## Table of work function and density of states near the Fermi level for films with (110) faces

Calculated values of work function and density of states near the Fermi level are given below for 8 films with (110) faces. All calculations were performed with PBE+D3(BJ) in CP2K. Structural relaxation had been carried out separately, with PBEsol, prior to these calculations.

| crystal | crystal structure | film | work function (eV) | DOS within 0.2 eV of the Fermi level (states/eV per atom) |
|---|---|---|---|---|
| LiGaAu(110) | half-Heusler | 10.6 Å | 3.5 | 0.442 |
| LuInCu2(110) | Heusler | 4.6 Å | 3.5 | 0.499 |
| LiCdAg2(110) | P4/mmm | 6.8 Å | 3.9 | 0.372 |
| Mg2CdAu(110) | Heusler | 7.1 Å | 4.0 | 0.367 |
| MgCuBi(110) | half-Heusler | 11.2 Å | 4.1 | 0.211 |
| MgAu(110) | CsCl type | 13.8 Å | 4.2 | 0.290 |
| NaLiO4(110) | P2/m | 10.2 Å | 4.8 | 0.955 |
| CuAgO4(110) | Imma | 6.1 Å | 7.0 | 0.814 |

No consistent tendency links the work function to the density of states near the Fermi level among the listed crystals.